### Computed outward shift of the neighbours, defect formation energy and maximum shift of a host atom for point defects in crystals that contain silicon

We report the calculated outward shift of the neighbours, defect formation energy and maximum shift of a host atom of 13 point defects in crystals that contain silicon. All values come from MACE-MPA-0+D3(BJ) runs in MACE.

| crystal | crystal structure | defect | mean outward shift of neighbours (Å) | defect formation energy (eV) | max. shift of a host atom (Å) |
|---|---|---|---|---|---|
| Sr4SiIBr3 | P-43m | Br-on-Si antisite, cell of 36 atoms | 0.133 | -2.40 | 0.58 |
| HfSiC2 | P3m1 | C vacancy (site 3 of 6), cell of 35 atoms | 0.163 | -0.53 | 0.52 |
| SiS2 | Ibam | S-on-Si antisite, cell of 36 atoms | -0.034 | 1.77 | 0.97 |
| Co3IrSi4 | R3 | Ir vacancy, cell of 31 atoms | -0.099 | 2.01 | 0.22 |
| SnSiO4 | P2 | O vacancy (site 4 of 6), cell of 35 atoms | -0.307 | 2.72 | 0.43 |
| Hf2SiGeO8 | I-4m2 | O vacancy (next to 1 Ge), cell of 35 atoms | -0.393 | 3.96 | 0.47 |
| Li4Cd2SiGeO8 | Pm | O vacancy (site 4 of 6), cell of 31 atoms | 0.080 | 4.20 | 0.27 |
| SiGeO4 | P2_1/c | O vacancy (next to 1 Ge and 2 Si), cell of 35 atoms | 0.066 | 5.68 | 0.18 |
| LuScSi2O7 | C2 | O vacancy (site 3 of 4), cell of 32 atoms | -0.365 | 5.95 | 0.38 |
| Mg2SiO4 | spinel | O vacancy, cell of 55 atoms | -0.088 | 6.96 | 0.09 |
| Si5GeN8 | R-3m | Si vacancy (4-fold site), cell of 27 atoms | 0.115 | 8.67 | 0.17 |
| Si3Ge3N8 | P-6 | Ge vacancy, cell of 41 atoms | -0.032 | 9.25 | 0.18 |
| HfSi2SnO8 | I-4m2 | Si vacancy (site 1 of 2), cell of 35 atoms | -0.022 | 14.76 | 0.07 |

A larger maximum shift of a host atom mostly goes with a lower defect formation energy. The trend does not hold for the O vacancy in Hf2SiGeO8 and the Ir vacancy in Co3IrSi4. Although the maximum shift of a host atom of the O vacancy in Hf2SiGeO8 is larger (0.47 Å versus 0.22 Å), its defect formation energy, 3.96 eV, is higher than that of the Ir vacancy in Co3IrSi4, 2.01 eV. The largest maximum shift of a host atom belongs to the S-on-Si antisite in SiS2 (0.97 Å), the smallest to the Si vacancy in HfSi2SnO8 (0.07 Å).

Defect energies are referenced to the pure elements as reservoirs for exchanged atoms, and all defects are neutral.